Net spin moment per atom, formation energy and volume per atom across crystals that contain molybdenum

The table lists net spin moment per atom, formation energy and volume per atom for 7 crystals that contain molybdenum. We compute every value with PBE+U, running VASP 6.6.1.

```
crystal                net moment per atom (μB)  formation energy (eV/atom)  volume per atom (Å³)
Ba3Cr2MoO9 (P6_3/mmc)                     0.000                      -2.740                 13.59
Li2Ni3MoO8 (P6_3mc)                       0.286                      -1.623                 10.18
Sr3Fe2MoO9 (C2/m)                         0.333                      -2.539                 12.58
Ba4Co6MoO16 (Fmm2)                        0.000                      -2.063                 18.44
Sr4Mn3MoO12 (P4/mmm)                      0.550                      -2.592                 12.32
Mn2MoO6 (P4_2/mnm)                        0.889                      -1.984                 11.19
Ca4Mn6MoO16 (Fmm2)                        0.000                      -2.355                 16.04
```

We get a mean net spin moment per atom of 0.480 μB for the 3 crystals that contain manganese and 0.155 μB for all the others. The table shows a clear tendency. Crystals whose net spin moment per atom is larger mostly have a volume per atom that is smaller. Sr4Mn3MoO12 breaks this: its net spin moment per atom is 0.550 μB against 0.286 μB for Li2Ni3MoO8, so it has the larger net spin moment per atom, yet its volume per atom of 12.32 Å³ is larger than the 10.18 Å³ of Li2Ni3MoO8.